# On the maximum zone-centre phonon frequency without LO shift, volume per atom and minimum optical phonon frequency of crystals of space group Pmn2_1

For 16 crystals of space group Pmn2_1, the maximum zone-centre phonon frequency without LO shift, volume per atom and minimum optical phonon frequency were computed with MACE 0.3.16 using MACE-MPA-0. The values are collected in the table below. Unlike the other columns, the mean atomic mass requires no calculation, since it is fixed by the formula.

```
crystal,"max. phonon at Γ, no LO shift (cm⁻¹)",mean atomic mass (u),volume per atom (Å³),min. optical phonon at Γ (cm⁻¹)
CoNiB2,678,34.81,7.868,162
CoCuSi2,345,44.66,12.455,103
NiPdSi2,380,55.32,13.482,99
InAlN2,702,42.45,13.024,95
ZrTaIr2Si2,379,118.80,15.535,89
MnCoSeC,458,51.21,12.336,84
Ti2PdPtSi2,374,75.57,14.941,84
ZrIr2MoSi2,355,104.63,15.104,79
NiIrGe2,261,99.04,14.924,74
ZrHfN,463,94.57,15.773,56
HfPtSi2,295,107.44,15.503,53
ZrPtSi2,315,85.62,15.720,51
Al2PCl,504,30.10,27.276,43
TaIrO4,719,72.86,11.646,41
Mn2PtRuSb2,200,108.26,17.895,31
Pt2SiGe,355,122.72,15.959,25
```

A larger volume per atom generally goes along with a lower minimum optical phonon frequency in this table. The tendency is not without exceptions. Thus ZrTaIr2Si2 has a larger volume per atom than TaIrO4 (15.535 Å³ against 11.646 Å³), yet its minimum optical phonon frequency is higher: 89 cm⁻¹ compared with 41 cm⁻¹.